The table holds calculated mean nearest-neighbour distance and minimum direct gap for 13 sheets that contain germanium. The method was rev-vdW-DF2, and the program was VASP.

```
crystal                                  form  mean nearest-neighbour distance (Å)  minimum direct gap (eV)
GeC              turned 180°, C over a hollow                                1.866                    1.121
GeSnSe3S                         single layer                                2.564                    0.339
Ge2Sn2Se3S                           2 layers                                2.601                    0.912
GeSe                                 5 layers                                2.608                    0.857
Ge2TeSe                              3 layers                                2.634                    0.465
ScGe2SbS5                        single layer                                2.640                    0.892
Ge2BiSbS5                            2 layers                                2.708                    0.557
Ge2Sn2TeSe3                          2 layers                                2.710                    0.556
GeTe                             single layer                                2.737                    0.914
Ge2BiSbSe5   turned 180°, Se over a deeper Se                                2.824                    0.375
GeSnTe2                          single layer                                2.831                    0.758
GeIBr                   turned 180°, I over I                                2.899                    2.212
Ge2Sb4Te7Se                      single layer                                2.935                    0.647
```

The mean nearest-neighbour distance ranges from 1.866 Å for GeC to 2.935 Å for Ge2Sb4Te7Se. There is no clear connection between the minimum direct gap and the mean nearest-neighbour distance in these data.